## Distance to the site's neighbours and change in volume per atom of point defects in crystals that contain tin

The table lists distance to the site's neighbours and change in volume per atom for 11 point defects in crystals that contain tin, all calculated with MACE-MPA-0 in MACE.

```
crystal      crystal structure                                           defect  mean distance to neighbours (Å)  change in volume (%)
BaSnO3                  P4/mmm  16.7% In, −3% biaxial strain in the (001) plane                             2.13                  1.49
Ni3Sn                 P6_3/mmc                       Al-doped, cell of 24 atoms                             2.58                 -1.94
SiGe6Sn5                  P3m1                                         5.56% Sb                             2.79                  1.30
Si5Ge3Sn3C5                 Pm                                            10% B                             1.95                  0.05
Cu2AuSn                   Amm2                                           25% Li                             2.84                  0.40
Sn4Se3S5                   R3m                                           25% Ga                             2.54                 -3.05
SrSnO3                    Pnma                                         12.5% In                             2.17                  1.18
NbSnS2                P6_3/mmc                        P-doped, cell of 32 atoms                             2.50                 -0.11
CdAg2SnSeS3                 Cm                       Co-doped, cell of 32 atoms                             2.34                 -1.98
BaSn5                   P6/mmm                                         6.67% Ge                             2.97                 -1.29
SnC                       P3m1                        B-doped, cell of 24 atoms                             1.61                 -0.28
```

Across the table, the change in volume per atom and the distance to the site's neighbours vary without a clear connection.